The unnamed code was used with LDA to calculate effective electron mass, minimum optical phonon frequency and maximum zone-centre phonon frequency without LO shift. The calculations cover 20 crystals that contain sulfur. The table below gives the results.

| crystal | structure | electron mass (mₑ) | min. optical phonon at Γ (cm⁻¹) | max. phonon at Γ, no LO shift (cm⁻¹) |
|---|---|---|---|---|
| TeSO6 | R-3 | 0.525 | 252.49 | 808.91 |
| ScAlGa2S6 | R3 | 0.462 | 92.35 | 380.23 |
| Zr2SN2 | P6_3/mmc | 0.422 | 76.76 | 642.37 |
| TiSnS4 | I-4 | 0.595 | 74.48 | 431.29 |
| GaS | R-3m | 0.467 | 73.03 | 364.18 |
| LiBiSO | P4/nmm | 0.260 | 71.39 | 503.89 |
| SrSeS | Cc | 0.198 | 67.59 | 320.59 |
| MgCdS2 | P3m1 | 0.185 | 60.69 | 339.82 |
| SnS2 | I-42d | 0.213 | 58.62 | 346.50 |
| BaSeS | Cc | 0.245 | 57.05 | 327.64 |
| GaInSeS | R3m | 0.106 | 51.27 | 297.49 |
| BiPS4 | I-4 | 0.558 | 41.64 | 528.39 |
| Mg2HgSeS2 | Cm | 0.177 | 41.61 | 359.77 |
| Zn2HgSeS2 | Cm | 0.080 | 40.74 | 334.93 |
| Zn6TeSe3S2 | P3m1 | 0.109 | 31.21 | 333.42 |
| Mg6TeSe3S2 | P3m1 | 0.209 | 27.07 | 383.61 |
| Mg8Te2Se3S3 | P3m1 | 0.215 | 20.73 | 393.74 |
| Cs2RbTaS8 | I-42m | 0.711 | 20.28 | 522.89 |
| Zr3HfS8 | P-4m2 | 0.220 | -59.68 | 377.20 |
| MoSO6 | P42_12 | 0.886 | -481.61 | 1287.29 |

As a rule, the effective electron mass is larger in crystals whose maximum zone-centre phonon frequency without LO shift is higher. Mg2HgSeS2 and BaSeS are an example of an exception. Although the maximum zone-centre phonon frequency without LO shift of Mg2HgSeS2 is higher, at 359.77 cm⁻¹ against 327.64 cm⁻¹, its effective electron mass is smaller, at 0.177 mₑ against 0.245 mₑ.

Read negative phonon frequencies as imaginary frequencies. Their presence shows that the structure is not stable in the form calculated.